## Elastic constant C33 and elastic constant C12 across crystals of three elements

Here are the elastic constant C33 and elastic constant C12 of 10 crystals of three elements, as obtained from PBEsol+D3(BJ) calculations with SIESTA.

| crystal | structure | C33 (GPa) | C12 (GPa) |
|---|---|---|---|
| Al2SeS | R3m | 48.9 | 28 |
| Ga2SeS | P-6m2 | 51.3 | 30 |
| GaInS2 | R3m | 55.9 | 31 |
| Cd4HgSe5 | I-4m2 | 65.8 | 40 |
| HgCdSe2 | P-4m2 | 70.5 | 47 |
| In2AsP | P-4m2 | 88.3 | 31 |
| ZnHgSe2 | P-4m2 | 89.3 | 54 |
| MgZnSe2 | P6_3mc | 95.0 | 48 |
| Al5As2P3 | I-4m2 | 119.9 | 36 |
| Ca2BrCl3 | P-6m2 | 125.7 | 41 |

There is a tendency for the elastic constant C12 to be higher where the elastic constant C33 is higher. Al5As2P3 and HgCdSe2 go against this: the elastic constant C33 of Al5As2P3 is higher (119.9 GPa against 70.5 GPa), yet its elastic constant C12 is lower (36 GPa against 47 GPa). A close match in elastic constant C33 does not mean a close elastic constant C12. In2AsP and ZnHgSe2 have 88.3 GPa and 89.3 GPa, but 31 GPa and 54 GPa.